Here we report the Young's modulus and formation energy for 14 crystals of space group Pc, all calculated with PET-OMat-S using UPET.

| crystal | Young's modulus (GPa) | formation energy (eV/atom) |
|---|---|---|
| Zn3Cd3Te2Se2S2 | 53.1 | −0.5914 |
| Ta2AsP | 267.1 | −0.7032 |
| CoNiRhRu | 272.7 | 0.0950 |
| CsRbBr8 | 5.8 | −0.9599 |
| Zn2CdHgTe2Se2 | 47.2 | −0.4594 |
| La2ZnCu2Sn | 51.7 | −0.3896 |
| Zn2SiGeN4 | 261.8 | −0.5398 |
| Mg2GeSnN4 | 183.4 | −0.5000 |
| Na2AlGaTe4 | 19.6 | −0.6463 |
| Mg2SiSnN4 | 195.4 | −0.7667 |
| AlGa2InSb4 | 60.0 | −0.1230 |
| Nb4Bi2SbAs | 135.4 | 0.0220 |
| HfTiS4 | 106.7 | −1.2540 |
| AlBSbAs | 109.3 | 0.1807 |

At 272.7 GPa, the Young's modulus of CoNiRhRu is the highest in the table. CsRbBr8 sits at the other end with 5.8 GPa. The formation energy and the Young's modulus show no clear relation in this table. The 3 crystals that contain nitrogen have a mean Young's modulus of 213.5 GPa. The others average 102.6 GPa.